### Calculated density of states near the Fermi level and outward shift of the neighbours of point defects in crystals that contain silver

This table collects LDA results for the density of states near the Fermi level and outward shift of the neighbours of 6 point defects in crystals that contain silver. I performed the calculations with the unnamed code.

```
crystal    crystal structure                                                                                defect  DOS within 0.4 eV of the Fermi level (states/eV per atom)  mean outward shift of neighbours (Å)
Ti2InAg                 P4mm                     In-on-Ti antisite (next to 2 Ag, 4 In and 8 Ti), cell of 32 atoms                                                        0.9                                   0.0
TiAg                  P4/nmm                                                          Ag vacancy, cell of 31 atoms                                                        0.6                                   0.0
Cu2AgSn               P2_1/m                                                          Ag vacancy, cell of 31 atoms                                                        0.3                                  −0.1
Cu3Ag3Sn2               Pmm2  Sn vacancy (site 1 of 2), −0.75% biaxial strain in the (100) plane, cell of 31 atoms                                                        0.3                                   0.0
GaAgO2                  P3m1                                                   Ga-on-Ag antisite, cell of 36 atoms                                                        0.1                                  −0.3
LiAg2                   P2/m                                                          Li vacancy, cell of 23 atoms                                                        0.3                                   0.0
```

The In-on-Ti antisite in Ti2InAg shows the highest density of states near the Fermi level in the table, 0.9 states/eV per atom, while the Ga-on-Ag antisite in GaAgO2 shows the lowest, 0.1 states/eV per atom. A larger outward shift of the neighbours mostly goes along with a higher density of states near the Fermi level in this set.